Calculated change in volume per atom and substitution energy of beryllium-doped crystals

The table below lists the change in volume per atom and substitution energy of 7 beryllium-doped crystals, calculated with PET-MAD-S 1.6 in UPET 0.3.1.

```
crystal      crystal structure                      defect  change in volume (%)  substitution energy (eV)
AlGa3SbAsP2               Aem2  Be-doped, cell of 32 atoms                -1.795                      0.73
Al2InBSb4                  R3m  Be-doped, cell of 32 atoms                 0.869                     -1.47
GaInSbAs                   R3m  Be-doped, cell of 28 atoms                -2.590                      0.58
Mg2Cd4TeSe5               P3m1  Be-doped, cell of 48 atoms                -1.536                      1.79
Al3Ga4As7                   Cm  Be-doped, cell of 28 atoms                -2.078                      0.83
AuSn                 NiAs type  Be-doped, cell of 32 atoms                -1.244                      0.73
AlCuSe2                  I-42d  Be-doped, cell of 32 atoms                -1.714                      0.53
```

In this set of crystals, the change in volume per atom and the substitution energy do not appear to be related in any clear way. Of the crystals listed, 3 contain antimony. Their mean substitution energy is -0.05 eV, while the others have a mean of 0.97 eV. All defects considered are neutral. Their energies are given for atoms exchanged with the pure elements.